# Calculated elastic constant C44, elastic constant C33 and density of crystals that contain zinc

For 6 crystals that contain zinc we ran PBE+D3(BJ) calculations in VASP 6.6.1. The table shows the resulting elastic constant C44, elastic constant C33 and density.

```
crystal  structure  C44 (GPa)  C33 (GPa)  density (g/cm³)
ZnSnO2        I4mm      21.85     150.84             5.52
Zn2BrN        P3m1       3.29      58.53             5.26
Zn2NCl         R3m       4.27      51.77             4.51
Zn2PBr        P3m1       6.14      47.16             4.28
ZnCdAsI       P3m1       4.55      45.13             5.40
ZnSnS3        P3m1       7.14      28.36             4.19
```

On the whole, a higher density goes with a higher elastic constant C33 in this table. Expect some exceptions. The tendency does not hold for ZnCdAsI and Zn2NCl. The density of ZnCdAsI is 5.40 g/cm³ and that of Zn2NCl is 4.51 g/cm³, but the elastic constant C33 of ZnCdAsI (45.13 GPa) is lower than that of Zn2NCl (51.77 GPa). The density ranges from 4.19 g/cm³ for ZnSnS3 up to 5.52 g/cm³ for ZnSnO2.